# Calculated values of change in volume per atom, density of states near the Fermi level and substitution energy for nitrogen-doped crystals that contain oxygen

The following table contains the calculated change in volume per atom, density of states near the Fermi level and substitution energy for 17 nitrogen-doped crystals that contain oxygen. All values were obtained with PBEsol in the unnamed plane-wave code.

```
crystal     crystal structure                                                               defect  change in volume (%)  DOS within 0.4 eV of the Fermi level (states/eV per atom)  substitution energy (eV)
Ba2TiNbO6              P4/mmm                                            N-doped, cell of 30 atoms                  0.56                                                       0.18                      3.37
PaSO             half-Heusler                                            N-doped, cell of 24 atoms                 −1.90                                                       1.45                     −3.27
Ti2O                CdI2 type                                            N-doped, cell of 27 atoms                  0.20                                                       0.46                      1.33
NbO                     Pm-3m                                            N-doped, cell of 24 atoms                  0.12                                                       0.35                      1.84
SrRuO3                   Imma                                            N-doped, cell of 30 atoms                  0.02                                                       0.48                      2.15
CsOs2O6                 Fd-3m                                            N-doped, cell of 36 atoms                 −0.11                                                       0.52                      2.19
IrO2                 P4_2/mnm                                            N-doped, cell of 24 atoms                  0.04                                                       0.44                      1.69
Sc3InO                  Pm-3m                                            N-doped, cell of 35 atoms                  0.24                                                       0.63                      1.65
Ba2NaTa3O9              P-3m1                                            N-doped, cell of 30 atoms                  0.30                                                       0.17                      2.52
Y2BiO2                 I4/mmm  N-doped, −0.75% biaxial strain in the (001) plane, cell of 25 atoms                  2.20                                                       0.14                      4.09
SrCu2O3                  Cmmm                                            N-doped, cell of 36 atoms                  0.18                                                       0.35                      3.46
SrCuO2                 P4/mmm                                            N-doped, cell of 32 atoms                  0.49                                                       0.34                      4.39
Nb4O5                P4_2/nmc                                            N-doped, cell of 36 atoms                 −0.24                                                       0.34                      2.60
Sr2Cu3O5                 Cmmm                                            N-doped, cell of 40 atoms                  0.06                                                       0.32                      3.54
La2BiO2                I4/mmm                                            N-doped, cell of 25 atoms                  1.79                                                       0.18                      4.10
RuO2                 P4_2/mnm                                            N-doped, cell of 24 atoms                  0.37                                                       0.64                      2.32
LiInO                  P4/mmm                                            N-doped, cell of 24 atoms                  0.93                                                       0.22                      4.29
```

A tendency was seen for the density of states near the Fermi level to be lower in crystals with a higher substitution energy. Compared with N-doped Ba2NaTa3O9, N-doped SrCuO2 had a higher substitution energy (4.39 eV against 2.52 eV) but a higher density of states near the Fermi level (0.34 states/eV per atom against 0.17 states/eV per atom), contrary to the trend. An additional deviation was observed between N-doped RuO2 and N-doped Ti2O. Compared with N-doped Ti2O, N-doped RuO2 showed a higher substitution energy (2.32 eV against 1.33 eV), while its density of states near the Fermi level was higher (0.64 states/eV per atom against 0.46 states/eV per atom). All defects were neutral, and their energies refer to atoms exchanged with the pure elements.